### Density and volume per atom of crystals of space group Pmm2 that contain nickel

For 15 crystals of space group Pmm2 that contain nickel, the density and volume per atom were calculated with PBEsol using VASP, and the results are given below. The mean atomic mass is not a calculated result but follows from the formula.

```
crystal	density (g/cm³)	volume per atom (Å³)	mean atomic mass (u)
MnCoNi2	9.092	10.56	57.81
TaVNi6	10.676	11.36	73.01
Ni6Si5Ge	6.753	11.58	47.10
MnFe2Ni5Pd4	9.993	12.27	73.81
CoNiPtRu	13.980	12.29	103.44
MnFe3CoNiPt2	12.238	12.39	91.28
Al6Ni3Rh2Ru	7.131	12.51	53.74
Ni4Si3Sn	7.213	12.60	54.72
CoNi2PdSi2Ge2	7.964	12.62	60.52
Al4NiRh2Ir	9.063	12.93	70.58
Ni2PtSi2Ge	9.438	12.94	73.54
Ni3Ir5Ge4	14.680	13.46	118.97
TiNbAl4Ni2	5.348	14.21	45.76
In3Ni6CuAu2	10.197	15.66	96.18
NiPdS2	5.652	16.84	57.31
```

Here the volume per atom shows no consistent relation to the density. The density follows from two quantities: mean atomic mass and volume per atom. Their ratio, in u per Å³, is converted to g/cm³ by the factor 1.6605. The 3 crystals that contain manganese have a mean volume per atom of 11.74 Å³, the others one of 13.25 Å³. At 16.84 Å³, the volume per atom of NiPdS2 is the largest in the table. The smallest is that of MnCoNi2, at 10.56 Å³.

Not all crystals listed here are known to be makeable, and calculations of this kind cannot show it. Some exist only on paper.